### Computed elastic constant C44, formation energy and Debye temperature of crystals that contain nitrogen

Below are 11 crystals that contain nitrogen with their elastic constant C44, formation energy and Debye temperature. All values are calculated: PET-MAD-S 1.6, run in UPET 0.3.1.

| crystal | structure | C44 (GPa) | formation energy (eV/atom) | elastic Debye temperature (K) |
|---|---|---|---|---|
| Hf2SN2 | P6_3/mmc | 57.9 | -2.0284 | 348 |
| TiNbN2 | P4/nmm | 82.7 | -1.5773 | 650 |
| ZrTi2MoN4 | R3m | 177.3 | -1.5071 | 634 |
| HfTa2CN2 | P3m1 | 175.9 | -1.1781 | 432 |
| HfWN2 | P-6 | 182.5 | -1.0670 | 494 |
| Ta2Nb2CN3 | P3m1 | 196.8 | -1.0273 | 609 |
| AlWN2 | R-3m | 260.5 | -0.7712 | 737 |
| TaW2CN2 | P-6m2 | 170.1 | -0.5863 | 500 |
| Ga5InN6 | P4/mmm | 185.1 | -0.1129 | 642 |
| Ge5SnN8 | I-4 | 137.6 | -0.0445 | 579 |
| In4Sb3N | P-4m2 | 28.5 | 0.0254 | 206 |

There is no obvious link between the Debye temperature and the formation energy in these data. The 3 crystals that contain hafnium have a mean formation energy of -1.4245 eV/atom. The others average -0.7002 eV/atom.